**Formation energy, mean nearest-neighbour distance and density in a set of crystals of space group Cc**

The table below gives the formation energy, mean nearest-neighbour distance and density of 14 crystals of space group Cc. I calculated all values with PET-OMat-S in UPET 0.3.1.

```
crystal    formation energy (eV/atom)  mean nearest-neighbour distance (Å)  density (g/cm³)
TaNbB2                          −0.79                                2.147           10.698
Hf2SiN4                         −1.39                                1.884            8.840
HfAu2S3                         −0.68                                2.341            6.317
BeCd2Se3                        −0.65                                2.396            5.232
InAgSeS                         −0.44                                2.554            5.133
Au2SnS3                         −0.23                                2.352            5.099
GaAgSeS                         −0.48                                2.412            5.024
In2Se3                          −0.53                                2.601            4.958
GaIn2AsP2                       −0.27                                2.473            4.755
Ga3AlAs4                        −0.36                                2.484            4.685
MgCd2Se3                        −0.83                                2.628            4.662
BaPI                            −0.77                                2.887            4.391
AlAgSeS                         −0.69                                2.384            4.372
Al2GaP3                         −0.56                                2.383            2.871
```

- In this table, the formation energy and the mean nearest-neighbour distance show no clear relation to each other.
- For AlAgSeS −0.69 eV/atom, GaAgSeS −0.48 eV/atom, InAgSeS −0.44 eV/atom, which varies only one element down a group of the periodic table, the formation energy rises from each member to the next.
- Averaged over the 4 crystals that contain gallium, the formation energy is −0.42 eV/atom. For the rest of the table, the mean is −0.70 eV/atom.
- Au2SnS3 has the highest formation energy in the table, at −0.23 eV/atom, while Hf2SiN4 has the lowest, at −1.39 eV/atom.